## Calculated volume per atom and minimum optical phonon frequency for crystals of space group P6_3mc that contain carbon

For 10 crystals of space group P6_3mc that contain carbon, we compute the volume per atom and minimum optical phonon frequency with PBE, using VASP, and collect the results in the table below.

\begin{tabular}{lrr}
\hline
crystal & volume per atom (Å³) & min. optical phonon at Γ (cm⁻¹) \\
\hline
NbTlC2 & 16.651 & 30.13 \\
NbInC2 & 15.729 & 53.65 \\
HfC & 15.727 & 71.11 \\
SiPbC2 & 14.362 & 52.14 \\
TaC & 14.088 & 70.60 \\
TaGaC2 & 13.810 & 56.59 \\
NbSiC2 & 12.434 & 71.08 \\
ZrSi2C3 & 12.393 & -39.03 \\
HfSi2C3 & 12.287 & -30.30 \\
GeSiC2 & 11.328 & 124.16 \\
\hline
\end{tabular}

At 16.651 Å³, the volume per atom of NbTlC2 is the largest volume per atom in the table. The smallest volume per atom belongs to GeSiC2, with 11.328 Å³. The volume per atom does not follow the minimum optical phonon frequency in any clear way here. The minimum optical phonon frequency is almost the same for HfC (71.11 cm⁻¹) and NbSiC2 (71.08 cm⁻¹). Their volumes per atom, 15.727 Å³ and 12.434 Å³, are clearly different. The table reports imaginary frequencies with a minus sign. Such a frequency tells us that this form of the structure is not stable.